### Calculated maximum atomic spin moment and maximum gap near the Fermi level of point defects in crystals that contain boron

Calculations with LAK, performed in VASP, provide the maximum atomic spin moment and maximum gap near the Fermi level of the 7 point defects in crystals that contain boron shown below. The crystal structures were relaxed beforehand with PBEsol.

```
crystal	crystal structure	defect	max. spin moment of an atom (μB)	max. gap near the Fermi level (eV)
MgTiB2O6	R-3	Bi-doped, cell of 40 atoms	0.147	1.522
AlGa2BN4	Pm	B vacancy, cell of 31 atoms	0.545	2.357
GdB3O6	C2/c	Y-doped, cell of 40 atoms	6.706	5.280
Al3GaB2N6	Cm	N vacancy (site 6 of 6), cell of 35 atoms	0.295	2.652
BN	wurtzite	Hg-doped, cell of 36 atoms	0.167	4.783
FeBO3	R-3c	Fe vacancy, cell of 39 atoms	4.163	0.891
AlB5N6	R3	Si-doped, cell of 48 atoms	0.258	2.658
```

No clear relation between the maximum atomic spin moment and the maximum gap near the Fermi level is apparent in this table. Values of the maximum gap near the Fermi level extend from 5.280 eV in the case of Y-doped GdB3O6 to 0.891 eV in the case of the Fe vacancy in FeBO3.